The table below lists the change in volume per atom and distance to the site's neighbours of 13 iron-doped crystals, all calculated with PBEsol in Quantum ESPRESSO.

| crystal | crystal structure | defect | change in volume (%) | mean distance to neighbours (Å) |
|---|---|---|---|---|
| CuAu3 | P4/mmm | Fe-doped, cell of 32 atoms | 0.3 | 2.728 |
| Ta3Ru | P4/mmm | Fe-doped, cell of 32 atoms | -0.5 | 2.720 |
| Pd | fcc | Fe-doped, cell of 27 atoms | -1.0 | 2.697 |
| Ta2Ni | I4/mcm | Fe-doped, cell of 24 atoms | -0.1 | 2.559 |
| AlGaAsP | R3m | Fe-doped, cell of 28 atoms | -0.6 | 2.348 |
| NiSi2 | fluorite | Fe-doped, cell of 24 atoms | -1.6 | 2.279 |
| Mn2AlB2 | Cmmm | Fe-doped, cell of 25 atoms | 0.3 | 2.117 |
| YCo2B2 | I4/mmm | Fe-doped, cell of 25 atoms | 0.5 | 1.967 |
| Al3Ga2InN6 | P3m1 | Fe-doped, cell of 36 atoms | 0.1 | 1.960 |
| MgZn2O3 | P3m1 | Fe-doped, cell of 36 atoms | 0.4 | 1.951 |
| BaSrTi2O6 | I4mm | Fe-doped, cell of 30 atoms | -2.3 | 1.913 |
| Sr2PdO3 | Immm | Fe-doped, cell of 30 atoms | -0.5 | 1.859 |
| ScNbSi2O8 | I-4m2 | Fe-doped, cell of 36 atoms | 1.5 | 1.737 |

In this table the change in volume per atom and the distance to the site's neighbours show no clear relation to each other. The largest change in volume per atom in the table belongs to Fe-doped ScNbSi2O8 (1.5 %), and the smallest to Fe-doped BaSrTi2O6 (-2.3 %).